For 14 crystals of space group P3m1 that contain phosphorus I calculated formation energy, density and volume per atom with r2SCAN. The runs were done in VASP 6.6.1, and the results are in the table. Unlike the other columns, mean atomic mass follows from the formula and was not calculated.

| crystal | mean atomic mass (u) | formation energy (eV/atom) | density (g/cm³) | volume per atom (Å³) |
|---|---|---|---|---|
| AlIn3Sb3P | 96 | -0.229 | 5.1 | 31.29 |
| Al3In3Sb4P2 | 81 | -0.295 | 4.6 | 29.05 |
| Al8Bi3Sb3P2 | 79 | -0.192 | 4.7 | 27.99 |
| GaIn5As5P | 87 | -0.370 | 5.4 | 27.11 |
| In8P7N | 72 | -0.287 | 4.9 | 24.22 |
| GaInP2 | 62 | -0.397 | 4.5 | 22.94 |
| In3P2N | 70 | -0.124 | 5.2 | 22.18 |
| Ga3InP4 | 56 | -0.443 | 4.3 | 21.55 |
| Ga5InP6 | 54 | -0.472 | 4.3 | 21.12 |
| InBP2 | 47 | 0.082 | 4.3 | 18.14 |
| Ga3AsPN | 55 | -0.279 | 5.1 | 17.93 |
| Al8P3N5 | 24 | -1.010 | 2.9 | 13.63 |
| B6Sb2P3N | 35 | 0.134 | 4.5 | 12.90 |
| B3PN2 | 15 | -0.594 | 3.3 | 7.74 |

Crystals with a larger volume per atom tend to have a higher mean atomic mass as well, though not without exceptions. Al3In3Sb4P2 goes against this: its volume per atom is larger than that of GaIn5As5P (29.05 Å³ against 27.11 Å³), yet its mean atomic mass is lower (81 u against 87 u).